Crystals that contain nitrogen: density and volume per atom

For 9 crystals that contain nitrogen, the density and volume per atom were calculated with RPBE+D3(BJ) using VASP, and the results are collected in the table below. Unlike the other columns, the mean atomic mass was not calculated. It is fixed by the formula of each crystal.

| crystal | structure | density (g/cm³) | mean atomic mass (u) | volume per atom (Å³) |
|---|---|---|---|---|
| BN | zinc blende | 3.6 | 12 | 5.73 |
| TaN | rock salt | 16.7 | 97 | 9.67 |
| AlN | wurtzite | 3.5 | 20 | 9.72 |
| TaN | NiAs type | 16.5 | 97 | 9.79 |
| TaN | P-62m | 15.7 | 97 | 10.34 |
| GaN | wurtzite | 6.4 | 42 | 10.81 |
| Nb2N | P-3m1 | 9.3 | 67 | 11.84 |
| Ta2N | CdI2 type | 17.4 | 125 | 11.94 |
| ZrBrN | Pmmn | 5.4 | 62 | 19.12 |

Ta2N has the highest density in the table, at 17.4 g/cm³, whereas the lowest density belongs to AlN, at 3.5 g/cm³. The mean atomic mass and the density broadly move together. A crystal with a higher mean atomic mass will usually have a higher density, though not always. The trend does not hold everywhere. Compare AlN and BN, with a mean atomic mass of 20 u and 12 u respectively. Although AlN has the higher mean atomic mass, its density of 3.5 g/cm³ is lower than the 3.6 g/cm³ found for BN. The density of a crystal is its mean atomic mass divided by its volume per atom. With the mass in u and the volume in Å³, multiplying by 1.6605 gives the density in g/cm³. Of the crystals in the table, 4 contain tantalum. Their mean density is 16.6 g/cm³, whereas that of the rest is 5.6 g/cm³.